**Calculated Debye temperature and effective electron mass of crystals that contain zirconium**

We calculate the Debye temperature and effective electron mass of 8 crystals that contain zirconium with r2SCAN, using the unnamed code, and collect the results in the table below.

```
crystal              elastic Debye temperature (K)  electron mass (mₑ)
ZrSn3S8 (R-3m)                                 295               0.456
ZrO2 (I4_1/amd)                                402               0.646
ZrTi3Ni4Ge4 (P-43m)                            487               0.879
ZrHfTiGeO8 (I-4)                               442               2.334
Zr4NiPd3Sn4 (P-43m)                            344               0.530
La4ZrHf3O14 (R-3m)                             484               2.634
KLaZr2O6 (Fm-3m)                               572               2.909
ZrSi3O8 (P2/m)                                 958               0.912
```

The largest value of the effective electron mass belongs to KLaZr2O6 (2.909 mₑ) and the smallest to ZrSn3S8 (0.456 mₑ). The table shows a tendency for the effective electron mass to increase with the Debye temperature. A case that does not fit is the comparison of ZrTi3Ni4Ge4 (Debye temperature 487 K, effective electron mass 0.879 mₑ) with ZrHfTiGeO8 (Debye temperature 442 K, effective electron mass 2.334 mₑ), where the higher Debye temperature is accompanied by a smaller effective electron mass. The 5 crystals that contain oxygen have a mean effective electron mass of 1.887 mₑ, and the others have one of 0.622 mₑ.